### Comparing density, density of states near the Fermi level and mean nearest-neighbour distance in crystals of three elements

We calculated the density, density of states near the Fermi level and mean nearest-neighbour distance of 8 crystals of three elements with r2SCAN, using VASP 6.6.1. The results are shown in the table below. Unlike the other columns, the mean atomic mass needs no calculation of this kind. We can work it out from the formula alone.

<table>
<tr><th>crystal</th><th>structure</th><th>density (g/cm³)</th><th>mean atomic mass (u)</th><th>DOS within 0.2 eV of the Fermi level (states/eV per atom)</th><th>mean nearest-neighbour distance (Å)</th></tr>
<tr><td>Na2AlIn</td><td>F-43m</td><td>3.5</td><td>47</td><td>0.1</td><td>3.07</td></tr>
<tr><td>Cu2AgSn</td><td>Heusler</td><td>9.4</td><td>88</td><td>0.2</td><td>2.73</td></tr>
<tr><td>CuAu3Sn4</td><td>P2/m</td><td>10.7</td><td>141</td><td>0.3</td><td>2.74</td></tr>
<tr><td>SrAlSi</td><td>P-6m2</td><td>3.2</td><td>48</td><td>0.4</td><td>2.78</td></tr>
<tr><td>TaNbN2</td><td>Pmmn</td><td>11.7</td><td>75</td><td>0.4</td><td>2.19</td></tr>
<tr><td>Ni4CuSn5</td><td>P4/m</td><td>9.0</td><td>89</td><td>0.5</td><td>2.69</td></tr>
<tr><td>InNiAg2</td><td>P3m1</td><td>9.5</td><td>97</td><td>0.5</td><td>2.69</td></tr>
<tr><td>Ni4SiGe</td><td>P-6m2</td><td>8.4</td><td>56</td><td>0.6</td><td>2.33</td></tr>
</table>

The crystal with the highest density is TaNbN2 (11.7 g/cm³), and the one with the lowest density is SrAlSi (3.2 g/cm³). There is a tendency in the table: where the density is higher, the mean atomic mass is usually higher as well. It is a tendency, not a strict law, so some crystals may not follow it.

One exception is given by TaNbN2 and Ni4CuSn5, with values of density of 11.7 g/cm³ and 9.0 g/cm³ and values of mean atomic mass of 75 u and 89 u. Here the crystal with the higher density, TaNbN2, has the lower mean atomic mass. Although the atoms in Ni4CuSn5 are heavier than those in TaNbN2, Ni4CuSn5 is still the less dense of the two. This follows from density being the mean atomic mass divided by the volume per atom: in Ni4CuSn5 each atom takes up 16.5 Å³, compared with 10.7 Å³.